The following table gives 12 films with (100) faces that contain indium together with their surface energy and mean nearest-neighbour distance, as obtained from PET-MAD-S 1.6 calculations run in UPET.

| crystal | crystal structure | film | surface energy (J/m²) | mean nearest-neighbour distance (Å) |
|---|---|---|---|---|
| GaInN2(100) | Pmn2_1 | 6.7 Å | 1.5 | 1.94 |
| AlIn2N3(100) | Cmc2_1 | 10.3 Å | 1.6 | 1.96 |
| YSc2InN4(100) | I4/mmm | 4.6 Å | 1.0 | 2.18 |
| InCuSe2(100) | Pmn2_1 | 6.2 Å | 0.4 | 2.43 |
| In5SbAs2P2(100) | I-4m2 | 8.6 Å | 0.6 | 2.59 |
| In5As4P(100) | I-4m2 | 6.4 Å | 0.7 | 2.60 |
| Ga2InSb3(100) | I-4m2 | 4.4 Å | 0.4 | 2.65 |
| GaIn3Te2Se2(100) | C2 | 4.1 Å | 0.2 | 2.66 |
| In3Sb2As(100) | I-4m2 | 6.8 Å | 0.5 | 2.73 |
| InSb(100) | I-4m2 | 5.8 Å | 0.2 | 3.04 |
| In2Hg(100) | I4/mmm | 8.6 Å | 0.4 | 3.20 |
| In(100) | I4/mmm | 6.7 Å | 0.4 | 3.25 |

The mean surface energy is 1.4 J/m² for the 3 crystals that contain nitrogen and 0.4 J/m² for all other crystals in the table. The surface energy runs against the mean nearest-neighbour distance here. In most pairs of crystals, the one with the larger mean nearest-neighbour distance has the lower surface energy.

One exception is worth pointing out: In2Hg(100) has a larger mean nearest-neighbour distance than GaIn3Te2Se2(100) (3.20 Å against 2.66 Å), but its surface energy is higher, 0.4 J/m² compared with 0.2 J/m². Another exception is found with In3Sb2As(100) and InCuSe2(100). In3Sb2As(100) has the larger mean nearest-neighbour distance of the two (2.73 Å against 2.43 Å), yet its surface energy is higher than that of InCuSe2(100) (0.5 J/m² against 0.4 J/m²).